This table presents the Fermi velocity and density of states near the Fermi level of 14 crystals with the bcc structure. The values were computed with r2SCAN using VASP 6.6.1. All calculations start from geometries that had been relaxed with PBEsol.

```
crystal,mean Fermi velocity (×10⁵ m/s),DOS within 0.2 eV of the Fermi level (states/eV per atom)
Au,14.9,0.3
Ag,14.5,0.3
Cu,11.4,0.3
K,9.1,0.7
W,8.6,0.4
Ta,6.3,1.2
Nb,6.1,1.4
Cr,5.7,0.6
Co,4.9,0.9
Fe,4.4,0.7
V,4.3,1.6
Ni,3.9,1.1
Ti,3.2,2.1
Sr,3.0,1.2
```

A higher density of states near the Fermi level is usually accompanied by a lower Fermi velocity in this table. An exception is Ta compared with Fe. Its density of states near the Fermi level is higher: 1.2 states/eV per atom versus 0.7 states/eV per atom. Its Fermi velocity is higher: 6.3 ×10⁵ m/s versus 4.4 ×10⁵ m/s. The Fermi velocity ranges from 3.0 ×10⁵ m/s for Sr to 14.9 ×10⁵ m/s for Au.